Using PBE in VASP 6.6.1, we calculated the volumes per atom of 9 crystals that contain tantalum, and the results are listed below. The mean atomic mass is not a calculated result. It follows directly from the formula.

| crystal | volume per atom (Å³) | mean atomic mass (u) |
|---|---|---|
| ScTa3F (P-6m2) | 20.72 | 121.36 |
| TaN (I4_1/amd) | 14.65 | 97.48 |
| TaSi2 (P1) | 15.39 | 79.04 |
| HfTaN3 (R-3) | 12.19 | 80.29 |
| Ta5AlN6 (P4/mmm) | 10.53 | 84.65 |
| Ta3N (ReO3 type) | 18.52 | 139.21 |
| CaTa2 (cubic Laves) | 22.98 | 133.99 |
| NaTa3O3 (I4mm) | 12.24 | 87.69 |
| Hf3Ta2F (R-3m) | 18.81 | 152.73 |

The largest volume per atom in the table belongs to CaTa2 (22.98 Å³). The smallest volume per atom belongs to Ta5AlN6 (10.53 Å³). On the whole, mean atomic mass and volume per atom go together here: where the mean atomic mass is higher, the volume per atom is usually larger too. Counterexample: Ta5AlN6, mean atomic mass 84.65 u, volume per atom 10.53 Å³, against TaSi2, mean atomic mass 79.04 u, volume per atom 15.39 Å³. The mean atomic mass is higher for Ta5AlN6, the volume per atom smaller. Likewise, the mean atomic mass of Ta3N (139.21 u) is higher than that of ScTa3F (121.36 u), yet the volume per atom of Ta3N is smaller, at 18.52 Å³ against 20.72 Å³. The 4 crystals that contain nitrogen have a mean volume per atom of 13.97 Å³. The rest average 18.03 Å³.

The volumes from PBE are usually slightly larger than measured, so the densities here are likely slightly low.